**Table of densities for crystals of two elements**

Calculations with BLYP in GPAW gave the densities listed here for 10 crystals of two elements. The mean atomic mass followed directly from the chemical formula.

| crystal | structure | density (g/cm³) | mean atomic mass (u) |
|---|---|---|---|
| HfN | rock salt | 13.25 | 96 |
| NbW | rock salt | 11.52 | 138 |
| TiPd | P4/mmm | 7.86 | 77 |
| HgSe | zinc blende | 7.01 | 140 |
| ZrC | zinc blende | 5.09 | 52 |
| InAs | zinc blende | 5.01 | 95 |
| AlN | wurtzite | 3.15 | 20 |
| ScF3 | ReO3 type | 2.55 | 25 |
| MgSi | P4/mmm | 2.35 | 26 |
| BeS | zinc blende | 2.28 | 21 |

HfN had the highest density, 13.25 g/cm³, and BeS the lowest, 2.28 g/cm³. A higher mean atomic mass tended to go with a higher density. HgSe and HfN went against this. HgSe had the higher mean atomic mass, 140 u against 96 u, but its density, 7.01 g/cm³, was lower than the 13.25 g/cm³ of HfN. The lower density of HgSe came from the room its atoms occupied: 33.11 Å³ per atom, compared with 12.06 Å³ for HfN. This outweighed their greater mass.